## Results for crystals of space group Cm: minimum optical phonon frequency and transverse speed of sound

This entry records the minimum optical phonon frequency and transverse speed of sound of 10 crystals of space group Cm. The values came from SevenNet-0 calculations run in SevenNet.

```
crystal     min. optical phonon at Γ (cm⁻¹)  transverse speed of sound (km/s)
ZnCd4HgS6                                29                              1.79
Si5C7                                   197                              5.54
Zr4Se3S5                                 50                              1.99
Mg3In2GeO8                               86                              3.26
Si10GeSn                                 82                              3.55
TaWMo2P4                                 39                              2.56
Zn3CdO4                                  67                              2.36
HfGeSn2O8                                66                              2.74
SnPb2SeS2                                23                              1.33
Hf2TiVO8                                -82                              2.82
```

Si5C7 came out with the highest transverse speed of sound (5.54 km/s), while SnPb2SeS2 had the lowest transverse speed of sound (1.33 km/s). A higher minimum optical phonon frequency tended to go with a higher transverse speed of sound in this table. Zr4Se3S5 and Hf2TiVO8 were one exception. Although Zr4Se3S5 had the higher minimum optical phonon frequency (50 cm⁻¹, against -82 cm⁻¹ for Hf2TiVO8), its transverse speed of sound of 1.99 km/s was lower than the 2.82 km/s of Hf2TiVO8. For the 3 crystals that contain sulfur, the mean transverse speed of sound came to 1.70 km/s. For the remaining crystals it came to 3.26 km/s.

The phonon table listed an imaginary mode as a negative frequency. Such a mode meant that the structure was not stable in this form. These calculations did not show whether all of these crystals can be made. Some of them exist only on paper.